This table lists the ionisation energy and band gap of 6 sheets that contain mercury. All values were calculated with PBE in Quantum ESPRESSO 7.5.

| crystal | ionisation energy (eV) | band gap (eV) |
|---|---|---|
| HgI2 | 6.2 | 1.8 |
| HgSnCl4 | 6.9 | 1.9 |
| HgBr2 | 7.0 | 2.1 |
| Hg2MoO4 | 7.0 | 2.3 |
| HgCl2 | 7.7 | 2.5 |
| ZnHgCl4 | 7.5 | 2.5 |

The highest ionisation energy belongs to HgCl2 (7.7 eV). The lowest ionisation energy belongs to HgI2 (6.2 eV). Compare the ionisation energy with the band gap. On the whole, a higher ionisation energy comes with a larger band gap.